**Formation energy, Fermi velocity, mean nearest-neighbour distance and density in crystals that contain molybdenum**

The table lists the formation energy, Fermi velocity, mean nearest-neighbour distance and density of 14 crystals that contain molybdenum, all calculated with optB88-vdW in VASP.

| crystal | formation energy (eV/atom) | mean Fermi velocity (×10⁵ m/s) | mean nearest-neighbour distance (Å) | density (g/cm³) |
|---|---|---|---|---|
| TaW2Mo (Pmmm) | −0.1113 | 7.471 | 2.7696 | 16.25 |
| W2Mo (I4/mmm) | −0.0048 | 7.189 | 2.7464 | 16.08 |
| IrMo (Pmma) | −0.3507 | 5.345 | 2.7317 | 15.89 |
| WMo (CsCl type) | −0.0139 | 6.330 | 2.7488 | 14.53 |
| NiPtMo2 (P2/m) | 0.0063 | 4.395 | 2.6695 | 12.68 |
| RuMo (Pmma) | 0.0373 | 3.530 | 2.6970 | 11.04 |
| CoMo (Pmma) | −0.0107 | 3.770 | 2.5908 | 9.98 |
| InMo3 (P4/mmm) | 0.2773 | 3.220 | 2.7547 | 9.70 |
| TiNbMo2 (Heusler) | −0.0975 | 4.950 | 2.7673 | 8.47 |
| NbMoN2 (P-6m2) | −0.8668 | 4.593 | 2.2056 | 8.44 |
| MnAlMo (I4mm) | −0.2317 | 3.337 | 2.5237 | 7.27 |
| MoP (WC type) | −0.6321 | 5.876 | 2.4698 | 7.17 |
| CrAlMo (I4mm) | −0.1079 | 2.822 | 2.5658 | 6.85 |
| VAlMo (I4mm) | −0.2148 | 2.730 | 2.6404 | 6.47 |

- The Fermi velocity and the density mostly go up together in this table.
- MoP and RuMo break the tendency. The Fermi velocity is higher for MoP (5.876 ×10⁵ m/s, against 3.530 ×10⁵ m/s), while the density is lower for MoP (7.17 g/cm³, against 11.04 g/cm³).
- Of all entries, TaW2Mo shows the highest Fermi velocity (7.471 ×10⁵ m/s), while VAlMo shows the lowest Fermi velocity (2.730 ×10⁵ m/s).